For each of 12 films with (10-10) faces, the electron affinity and mean nearest-neighbour distance were calculated with PBE in SIESTA 5.4.2 and entered in the table below.

```
crystal          crystal structure                     film  electron affinity (eV)  mean nearest-neighbour distance (Å)
CdS(10-10)                wurtzite                   10.7 Å                    4.29                               2.5163
GaN(10-10)                wurtzite                    8.3 Å                    4.12                               1.9035
ZnSe(10-10)                      –  14 Å, Se at the surface                    4.01                               2.4509
InP(10-10)                wurtzite                   10.9 Å                    3.99                               2.5562
Zn4TeSe3(10-10)                  –  14 Å, Te at the surface                    3.75                               2.4916
AlP(10-10)                wurtzite                    6.7 Å                    3.73                               2.3309
ZnTe(10-10)               wurtzite                    7.5 Å                    3.51                               2.6420
NaS(10-10)                   P-62m                   17.6 Å                    3.37                               2.5008
MgTe(10-10)                 P6_422                    6.5 Å                    3.35                               2.7483
HfC(10-10)                  P6_3mc                    9.8 Å                    2.83                               2.1513
Na2MgSn(10-10)            P6_3/mmc                    4.3 Å                    2.07                               2.9215
YF3(10-10)                   P-3m1                   10.2 Å                    1.68                               2.2504
```

The mean nearest-neighbour distance ranges from 1.9035 Å for GaN(10-10) to 2.9215 Å for Na2MgSn(10-10). Whether the mean nearest-neighbour distance is high or low tells little about the electron affinity of these crystals.